We calculated the effective hole mass, effective electron mass and minimum direct gap for 18 crystals that contain carbon with GLLB-SC in GPAW 26.7.0. The results are given in the table. The calculations started from structures that had been relaxed with PBEsol. Unlike the other columns, the mean atomic mass was not calculated but taken from the chemical formula.

| crystal | structure | hole mass (mₑ) | electron mass (mₑ) | minimum direct gap (eV) | mean atomic mass (u) |
|---|---|---|---|---|---|
| GeC | R-3m | 0.31 | 0.311 | 2.044 | 42 |
| B2CS | R3m | 0.40 | 0.375 | 3.748 | 16 |
| SiGe5C6 | P31m | 0.50 | 0.343 | 1.208 | 39 |
| Si4PbC5 | I-4 | 0.54 | 0.363 | 3.716 | 38 |
| Si5PbC6 | Cm | 0.55 | 0.333 | 1.897 | 35 |
| Si5SnC6 | Cm | 0.55 | 0.315 | 2.194 | 28 |
| Si2SnC3 | Cmc2_1 | 0.59 | 0.368 | 4.077 | 35 |
| MgAl2C2 | P-3m1 | 0.65 | 0.390 | 4.394 | 20 |
| Si8GeSnC10 | Pm | 0.66 | 0.339 | 2.118 | 27 |
| SiC | wurtzite | 0.71 | 0.367 | 5.495 | 20 |
| TiSi2C3 | P3m1 | 0.76 | 0.744 | 2.195 | 23 |
| ZrSiC2 | R3m | 0.86 | 0.583 | 2.045 | 36 |
| AgCNO | R3m | 1.16 | 0.698 | 3.736 | 37 |
| PbCO3 | Pnma | 1.50 | 0.730 | 5.747 | 53 |
| CdCO3 | R-3c | 1.65 | 0.597 | 5.987 | 34 |
| CO2 | C2/c | 2.08 | 1.136 | 10.869 | 15 |
| Cs2LiIrC6N6 | Fm-3m | 2.41 | 1.548 | 8.281 | 39 |
| BaCO3 | Pnma | 4.20 | 1.276 | 8.069 | 39 |

On the whole, the effective electron mass was larger where the effective hole mass was larger. One exception was Si8GeSnC10. Its effective hole mass of 0.66 mₑ was larger than the 0.40 mₑ of B2CS, but its effective electron mass of 0.339 mₑ was smaller than the 0.375 mₑ of B2CS. The 5 crystals that contain oxygen had a mean effective hole mass of 2.12 mₑ, against 0.73 mₑ for the rest.